## Minimum direct gaps for a set of crystals of space group P-42m

Below are 7 crystals of space group P-42m. Their minimum direct gaps come from HSE06 calculations run in VASP. Structural relaxation was done first, with PBEsol, and the calculations here were run on the resulting structures. Unlike the other columns, the mean atomic mass comes from the formula, not from the calculations.

```
crystal    minimum direct gap (eV)  mean atomic mass (u)
ZrHf3Se8                      1.16                   105
Li2AuAsO4                     1.89                    44
Y2ScAlN4                      1.99                    38
YGa2InN4                      2.49                    50
HfGe3O8                       3.56                    44
YAl2GaN4                      3.87                    34
ZrHf2TiO8                     5.20                    52
```

The largest minimum direct gap in the set belongs to ZrHf2TiO8 at 5.20 eV, the smallest to ZrHf3Se8 at 1.16 eV. Knowing the minimum direct gap of a crystal in this set says little about its mean atomic mass.